**Static permittivity and Debye temperature of crystals that contain caesium**

We tabulate the static permittivity and Debye temperature for 9 crystals that contain caesium. Every entry was calculated. The method is PBEsol, and the program is VASP 6.6.1.

```
crystal             static relative permittivity  elastic Debye temperature (K)
Cs3AgO (P6_3/mmc)                           11.5                           92.4
Cs4H3F (Pm-3m)                              11.1                          157.9
Cs2NaYCl6 (Fm-3m)                           10.0                          199.5
Cs4BrCl3 (Im-3m)                             8.7                          158.9
CsRb3Cl4 (Im-3m)                             8.6                          188.0
Cs2IBr (P4/mmm)                              8.0                          128.6
Cs2RbKS6 (Cm)                                7.5                          173.0
CsKMg2F6 (Fm-3m)                             7.5                          455.9
CsCl (zinc blende)                           3.7                           56.2
```

The static permittivity ranges from 3.7 to 11.5. The low end is CsCl. The high end is Cs3AgO. In this table, the Debye temperature and the static permittivity show no clear relation.